Computed density, volume per atom and minimum optical phonon frequency for crystals of two elements

We calculated the density, volume per atom and minimum optical phonon frequency of 9 crystals of two elements. The method was MACE-MPA-0, and the runs were done in MACE 0.3.16.

```json
[
  {"crystal": "AgPt (R-3m)", "density (g/cm³)": 15.333, "volume per atom (Å³)": 16.404, "min. optical phonon at Γ (cm⁻¹)": 66.9},
  {"crystal": "NiBi (NiAs type)", "density (g/cm³)": 11.145, "volume per atom (Å³)": 19.941, "min. optical phonon at Γ (cm⁻¹)": 86.6},
  {"crystal": "Ru3Ge (P6_3/mmc)", "density (g/cm³)": 11.100, "volume per atom (Å³)": 14.056, "min. optical phonon at Γ (cm⁻¹)": -65.1},
  {"crystal": "Cu3Sn (P6_3/mmc)", "density (g/cm³)": 8.856, "volume per atom (Å³)": 14.501, "min. optical phonon at Γ (cm⁻¹)": 77.0},
  {"crystal": "NiCu4 (R-3m)", "density (g/cm³)": 8.834, "volume per atom (Å³)": 11.763, "min. optical phonon at Γ (cm⁻¹)": 67.3},
  {"crystal": "Nb3Ni4 (I4/mmm)", "density (g/cm³)": 8.661, "volume per atom (Å³)": 14.064, "min. optical phonon at Γ (cm⁻¹)": 88.5},
  {"crystal": "AlAg3 (Cu3Au type)", "density (g/cm³)": 8.467, "volume per atom (Å³)": 17.190, "min. optical phonon at Γ (cm⁻¹)": 81.9},
  {"crystal": "Cu3N (ReO3 type)", "density (g/cm³)": 6.116, "volume per atom (Å³)": 13.890, "min. optical phonon at Γ (cm⁻¹)": 88.8},
  {"crystal": "ZrSi2 (Fddd)", "density (g/cm³)": 5.000, "volume per atom (Å³)": 16.317, "min. optical phonon at Γ (cm⁻¹)": 133.7}
]
```

Now compare the minimum optical phonon frequency with the density. Crystals whose minimum optical phonon frequency is higher mostly have a lower density. This is a tendency, not a strict rule. Not every pair follows this. For NiBi, the minimum optical phonon frequency is 86.6 cm⁻¹, above the 67.3 cm⁻¹ of NiCu4. But the density of NiBi is 11.145 g/cm³, which is higher than the 8.834 g/cm³ of NiCu4.

In the table, AgPt has the highest density. That value is 15.333 g/cm³. At the other end sits ZrSi2, with 5.000 g/cm³. Take AgPt and NiCu4. The minimum optical phonon frequency barely differs, 66.9 cm⁻¹ versus 67.3 cm⁻¹. The density does differ, 15.333 g/cm³ versus 8.834 g/cm³. The table lists the phonon frequencies. Any negative value in it is really an imaginary frequency. Where one shows up, the structure is not stable in this form.